We calculate the lattice parameter a, formation energy, maximum zone-centre phonon frequency without LO shift and density of 7 crystals of space group P-6 that contain sulfur. We use PET-OMat-S and run the calculations in UPET. The table below shows the results.

```
crystal,a (Å),formation energy (eV/atom),"max. phonon at Γ, no LO shift (cm⁻¹)",density (g/cm³)
Ti6FeTeS,7.0607,-0.5816,300.2,5.8
CuPb2S3,7.0215,-0.1854,298.1,5.5
Sr2CuS3,6.9757,-1.1145,326.4,3.0
Ca2Hg2CS,7.5362,-0.1214,327.5,6.8
Ba2CuS3,7.0640,-1.1319,336.1,3.4
Ca2CuS3,6.7736,-1.0968,328.6,2.4
Hf6FeTeS,7.6040,-0.4972,237.5,12.3
```

The lattice parameter a of Hf6FeTeS is 7.6040 Å. This is the largest value here. The smallest value belongs to Ca2CuS3, at 6.7736 Å. The table shows a trend. The density is usually higher in crystals whose lattice parameter a is larger. An exception is Ba2CuS3 against Ti6FeTeS: Ba2CuS3 has the larger lattice parameter a of the two (7.0640 Å against 7.0607 Å), yet its density of 3.4 g/cm³ is lower than that of Ti6FeTeS (5.8 g/cm³).